For 15 crystals of the Cu3Au type, the density and lattice parameter a were calculated with EAM, using LAMMPS. The results are collected in the following table. Unlike the other columns, the mean atomic mass was not calculated but taken from the chemical formula.

```
crystal,mean atomic mass (u),density (g/cm³),a (Å)
Al3Ag,47,4.695,4.0571
Al3Pb,72,5.555,4.4164
Zr3Cu,84,6.990,4.3108
Fe3Co,57,8.098,3.5944
CoCu3,62,8.902,3.5974
NiCu3,62,8.916,3.5944
MgPb3,161,9.615,4.8138
CuAg3,97,10.171,4.0020
Ag3Pb,133,10.850,4.3309
Ag3Pd,108,10.924,4.0283
TaMo3,117,11.246,4.1060
Fe3W,88,11.964,3.6536
Cu3Au,97,12.204,3.7501
NiAu3,162,17.296,3.9657
TaW3,183,17.319,4.1258
```

The density ranged from 4.695 g/cm³ for Al3Ag to 17.319 g/cm³ for TaW3. Crystals with a higher density tended to have a higher mean atomic mass as well. An exception was found in Fe3W and MgPb3. Although the density was higher for Fe3W (11.964 g/cm³) than for MgPb3 (9.615 g/cm³), the mean atomic mass of Fe3W was lower: 88 u against 161 u. MgPb3 was the less dense of the two even though its atoms were heavier. The reason was the room they took up: the volume per atom was 27.9 Å³, against 12.2 Å³ for Fe3W, and density is the mean atomic mass divided by the volume per atom.